Table of volume per atom and density for crystals with the zinc-blende structure

For 7 crystals with the zinc-blende structure, the table gives the volume per atom and density as calculated with LDA using ABACUS 3.10.1. Mean atomic masses come from the chemical formulas, not from the calculations.

| crystal | volume per atom (Å³) | mean atomic mass (u) | density (g/cm³) |
|---|---|---|---|
| AlN | 10.2 | 20 | 3.3 |
| BN | 5.7 | 12 | 3.6 |
| BAs | 13.4 | 43 | 5.3 |
| CdSe | 27.2 | 96 | 5.8 |
| CuI | 25.2 | 95 | 6.3 |
| GaN | 11.1 | 42 | 6.3 |
| HgTe | 33.2 | 164 | 8.2 |

At 33.2 Å³, the volume per atom of HgTe is the largest in the table. That of BN, at 5.7 Å³, is the smallest. The order by mean atomic mass and the order by volume per atom are identical, without exception. Crystals that contain nitrogen, 3 in number, average 9.0 Å³ in volume per atom. The remaining ones average 24.8 Å³.